## Calculated mean nearest-neighbour distance, minimum direct gap and lattice parameter c for crystals of space group R-3m that contain oxygen

The mean nearest-neighbour distance, minimum direct gap and lattice parameter c of 9 crystals of space group R-3m that contain oxygen are tabulated below. I obtained them from calculations with PBE+D3, carried out in CP2K 2026.2.

| crystal | mean nearest-neighbour distance (Å) | minimum direct gap (eV) | c (Å) |
|---|---|---|---|
| Ba2HgB2O6 | 1.75 | 1.4 | 18.2954 |
| LiAlO2 | 1.96 | 6.6 | 14.1305 |
| Ba2Al2HgO6 | 1.96 | 1.0 | 18.4405 |
| LaCuO2 | 1.98 | 2.7 | 17.1100 |
| Ba2Ga2HgO6 | 2.03 | 0.7 | 18.5530 |
| MgZnO2 | 2.13 | 2.6 | 14.7721 |
| LaAgO2 | 2.16 | 3.3 | 18.7429 |
| Ba2In2HgO6 | 2.16 | 0.3 | 18.6897 |
| Cs2O | 2.90 | 1.3 | 20.2451 |

Cs2O has the largest lattice parameter c in the table, at 20.2451 Å, and LiAlO2 the smallest lattice parameter c, at 14.1305 Å. Crystals with a larger mean nearest-neighbour distance tend to have a larger lattice parameter c as well, though not in every case. One exception is MgZnO2: its mean nearest-neighbour distance is larger than that of Ba2Al2HgO6 (2.13 Å against 1.96 Å), yet its lattice parameter c is smaller (14.7721 Å against 18.4405 Å).